The following table summarises the degree of spin polarisation near the Fermi level, maximum atomic spin moment and density of states near the Fermi level of 8 crystals of space group R3m, each calculated with PBE as implemented in VASP 6.6.1.

| crystal | degree of spin polarisation (%) | max. spin moment of an atom (μB) | DOS within 0.2 eV of the Fermi level (states/eV per atom) |
|---|---|---|---|
| Mn2NiCuSb2 | 7.5 | 3.9 | 0.35 |
| LuCrFeO4 | 54.6 | 3.7 | 0.59 |
| VCrCN | 34.2 | 2.0 | 0.63 |
| Fe2Co2Ni | 60.4 | 2.5 | 0.96 |
| VCrCd2Pt2 | 50.3 | 3.6 | 1.06 |
| CoNi2Pd | 73.2 | 1.8 | 1.34 |
| Ni2Pd2Pt3 | 46.1 | 0.9 | 1.62 |
| Ni2Pd2Rh3 | 33.3 | 0.8 | 1.68 |

The maximum atomic spin moment ranges from 0.8 μB for Ni2Pd2Rh3 to 3.9 μB for Mn2NiCuSb2. In most cases, a larger maximum atomic spin moment goes together with a lower density of states near the Fermi level. A comparison of VCrCd2Pt2 with VCrCN runs against this tendency: VCrCd2Pt2 has a larger maximum atomic spin moment (3.6 μB against 2.0 μB), and yet its density of states near the Fermi level, 1.06 states/eV per atom, is higher than the 0.63 states/eV per atom of VCrCN. For the 3 crystals that contain palladium, the mean maximum atomic spin moment comes to 1.2 μB. The other crystals give a mean of 3.1 μB.